# Results on electron affinity, mean nearest-neighbour distance and surface energy for films that contain germanium

Calculations with PBE in the unnamed plane-wave code have now been completed for 14 films that contain germanium, and the table presents the resulting electron affinity, mean nearest-neighbour distance and surface energy.

| crystal | crystal structure | film | electron affinity (eV) | mean nearest-neighbour distance (Å) | surface energy (J/m²) |
|---|---|---|---|---|---|
| LaSiGe(100) | I-4m2 | 4.3 Å | 3.008 | 2.668 | 0.898 |
| GeSn4C3(11-20) | R3m | 7.5 Å | 4.126 | 2.227 | 0.887 |
| CaSiGe(11-20) | R3m | 9.8 Å | 3.126 | 2.619 | 0.867 |
| ZrGeO4(010) | Cmmm | 6.8 Å | 5.607 | 1.926 | 0.741 |
| Si3Ge2SnC2(11-20) | P3m1 | 7.3 Å | 4.205 | 2.024 | 0.724 |
| CaMgGe(110) | half-Heusler | 4.8 Å | 2.724 | 2.804 | 0.627 |
| MgGeP2(010) | Pna2_1 | 16.3 Å | 4.073 | 2.371 | 0.587 |
| Mg4SiGe(101) | P4/mmm | 10.9 Å | 2.872 | 2.724 | 0.572 |
| SiGe6C(11-20) | P3m1 | 3.9 Å | 4.137 | 2.210 | 0.522 |
| Ge2SnPb3C2(11-20) | P3m1 | 4.1 Å | 4.041 | 2.366 | 0.387 |
| Cu2GeSe3(010) | Cc | 11.9 Å | 4.684 | 2.400 | 0.328 |
| K2Au2GeSe4(010) | Fddd | 7.0 Å | 3.303 | 2.612 | 0.141 |
| AuGe2SbTe5(11-20) | P3m1 | 4.3 Å | 3.962 | 2.723 | 0.089 |
| GeSnSb2Te5(010) | Cm | 6.2 Å | 3.732 | 2.809 | 0.076 |

The table shows a tendency for the mean nearest-neighbour distance to decrease as the electron affinity increases, though not without exceptions. The comparison of Cu2GeSe3(010) with GeSn4C3(11-20) runs against this tendency. Although the electron affinity of Cu2GeSe3(010) is larger, at 4.684 eV compared with 4.126 eV, its mean nearest-neighbour distance of 2.400 Å is larger than the 2.227 Å of GeSn4C3(11-20). Likewise, GeSnSb2Te5(010) has a larger electron affinity than LaSiGe(100) (3.732 eV and 3.008 eV, respectively), while the mean nearest-neighbour distance of GeSnSb2Te5(010), 2.809 Å, is larger than the value of 2.668 Å found for LaSiGe(100).